**Table of lattice parameter a and band gap for crystals of space group P6_3/mcm**

The table below gives the lattice parameter a and band gap of 10 crystals of space group P6_3/mcm, as calculated with rev-vdW-DF2 in VASP 6.6.1.

```json
[
  {"crystal": "B2SbN3", "a (Å)": 4.93, "band gap (eV)": 0.4},
  {"crystal": "CoCl3", "a (Å)": 5.90, "band gap (eV)": 0.9},
  {"crystal": "AlB2N3", "a (Å)": 4.70, "band gap (eV)": 3.0},
  {"crystal": "HfCl3", "a (Å)": 6.30, "band gap (eV)": 0.0},
  {"crystal": "FeI3", "a (Å)": 6.81, "band gap (eV)": 0.0},
  {"crystal": "InB2N3", "a (Å)": 4.90, "band gap (eV)": 2.3},
  {"crystal": "Ga2InN3", "a (Å)": 5.76, "band gap (eV)": 0.7},
  {"crystal": "ScB2N3", "a (Å)": 4.86, "band gap (eV)": 0.8},
  {"crystal": "CoBr3", "a (Å)": 6.28, "band gap (eV)": 0.7},
  {"crystal": "FeCl3", "a (Å)": 5.91, "band gap (eV)": 0.0}
]
```

The values of lattice parameter a lie between 4.70 Å, found for AlB2N3, and 6.81 Å, found for FeI3. Taken as a whole, the table shows a smaller band gap for crystals whose lattice parameter a is larger. Compare CoCl3 and B2SbN3: the lattice parameter a is larger for CoCl3 (5.90 Å against 4.93 Å), whereas the band gap of CoCl3 is larger (0.9 eV against 0.4 eV). This does not follow the tendency. Of the crystals listed, 4 contain boron. Their mean lattice parameter a is 4.85 Å, compared with 6.16 Å for the others. The band gap of InB2N3 is 2.3 eV, that of ScB2N3 is 0.8 eV, even though the two crystals hardly differ in lattice parameter a (4.90 Å and 4.86 Å).